Calculated values of maximum gap near the Fermi level and distance to the site's neighbours are given for 10 point defects in crystals that contain molybdenum. All calculations were carried out in GPAW at the PBE level.

| crystal | crystal structure | defect | max. gap near the Fermi level (eV) | mean distance to neighbours (Å) |
|---|---|---|---|---|
| SrMoO4 | I4_1/a | W-doped, cell of 24 atoms | 3.79 | 1.79 |
| MoS2 | – | W-doped, sheet, cell of 36 atoms | 1.64 | 2.41 |
| W2MoSeS5 | – | Br-doped, sheet, cell of 27 atoms | 1.24 | 2.70 |
| MoSeS | – | 8.33% P, sheet | 1.20 | 2.40 |
| Mo2TeSeS2 | – | 25% As, sheet | 1.09 | 2.58 |
| MoTeS | – | Se-doped, sheet, cell of 36 atoms | 1.05 | 2.57 |
| MoBr2O2 | – | 25% Cl, sheet | 0.95 | 2.30 |
| W3MoO12 | Amm2 | N-doped, cell of 32 atoms | 0.48 | 1.71 |
| MoSe2 | – | 14.3% Fe, sheet | 0.27 | 2.43 |
| Li2MoSiTe6 | Cm | Se-doped, cell of 30 atoms | 0.23 | 2.55 |

No tendency linking the distance to the site's neighbours to the maximum gap near the Fermi level could be identified from these data. The maximum gaps near the Fermi level range from 0.23 eV for Se-doped Li2MoSiTe6 to 3.79 eV for W-doped SrMoO4.